Using PBE+D3(BJ) in VASP 6.6.1, I worked out the density, volume per atom and band gap for 16 crystals that contain lanthanum, and these calculated values make up the table below. The mean atomic mass is fixed by the formula, so it is not one of the calculated results.

| crystal | structure | density (g/cm³) | mean atomic mass (u) | volume per atom (Å³) | band gap (eV) |
|---|---|---|---|---|---|
| LaAlO3 | R3m | 5.264 | 43 | 13.495 | 1.4 |
| LiLaPCl | R3m | 3.700 | 53 | 23.814 | 2.0 |
| LaNbN2Cl2 | R3m | 4.859 | 55 | 18.839 | 1.7 |
| LaSbN2Cl2 | Pmm2 | 4.531 | 60 | 21.962 | 0.0 |
| LaNbBr2N2 | Pmm2 | 5.148 | 70 | 22.558 | 0.7 |
| LaAlGe | I4_1md | 5.769 | 80 | 22.884 | 0.0 |
| LaY3I4O4 | I4mm | 5.652 | 81 | 23.928 | 3.4 |
| LaYC2I2 | Cm | 5.424 | 84 | 25.799 | 0.0 |
| LaSbI2N2 | Pmm2 | 5.636 | 90 | 26.639 | 0.0 |
| LaYGeI2 | P2/m | 5.409 | 111 | 34.030 | 0.1 |
| La3Al | Cu3Au type | 6.279 | 111 | 29.337 | 0.0 |
| La2GeI2 | C2/m | 5.503 | 121 | 36.465 | 0.3 |
| LaYTe6 | Amm2 | 6.860 | 124 | 30.060 | 0.0 |
| La3Sn | Cu3Au type | 7.276 | 134 | 30.549 | 0.0 |
| LaLuTe6 | Amm2 | 7.547 | 135 | 29.690 | 0.0 |
| La3Pb | Cu3Au type | 8.284 | 156 | 31.267 | 0.0 |

There is a general tendency for the volume per atom to be larger where the mean atomic mass is higher. LaLuTe6 goes against this. Its mean atomic mass is higher than that of LaYGeI2 (135 u against 111 u), yet its volume per atom is smaller (29.690 Å³ against 34.030 Å³). A further exception is found with LaSbN2Cl2 and LiLaPCl. Here LaSbN2Cl2 has the higher mean atomic mass (60 u against 53 u), yet its volume per atom is smaller than that of LiLaPCl (21.962 Å³ against 23.814 Å³). The mean volume per atom is 31.126 Å³ for the 3 crystals that contain germanium and 25.226 Å³ for all the others.